## Minimum direct gap, Debye temperature, longitudinal speed of sound and estimated Vickers hardness of crystals that contain boron from calculation

We calculated the minimum direct gap, Debye temperature, longitudinal speed of sound and estimated Vickers hardness of 7 crystals that contain boron with PBEsol in VASP 6.6.1. The results are collected in the table.

```
crystal            minimum direct gap (eV)  elastic Debye temperature (K)  longitudinal speed of sound (km/s)  estimated Vickers hardness (GPa)
AlB2N3 (Imm2)                         3.12                         1345.5                                13.1                                33
AlB3P4 (P-43m)                        0.83                          831.6                                 9.9                                15
InB4Sb4P (I-4)                        1.07                          418.3                                 5.6                                10
B2SbAs (P3m1)                         1.04                          551.3                                 6.7                                15
Al3BAs4 (R3m)                         0.35                          402.1                                 5.9                                 7
Al2GaBAs4 (P-42m)                     0.94                          404.9                                 5.8                                 7
GaBPN (Pmn2_1)                        1.53                          760.8                                 8.6                                19
```

Crystals with a larger minimum direct gap mostly have a higher estimated Vickers hardness as well. InB4Sb4P and AlB3P4 run against this tendency. The minimum direct gap is 1.07 eV for InB4Sb4P and 0.83 eV for AlB3P4, but the estimated Vickers hardness of InB4Sb4P, 10 GPa, is lower than that of AlB3P4, 15 GPa. Of the crystals in the table, 3 contain arsenic. Their mean minimum direct gap is 0.78 eV, while the others average 1.64 eV. In this set, Al3BAs4 has the smallest minimum direct gap, 0.35 eV, and AlB2N3 the largest, 3.12 eV.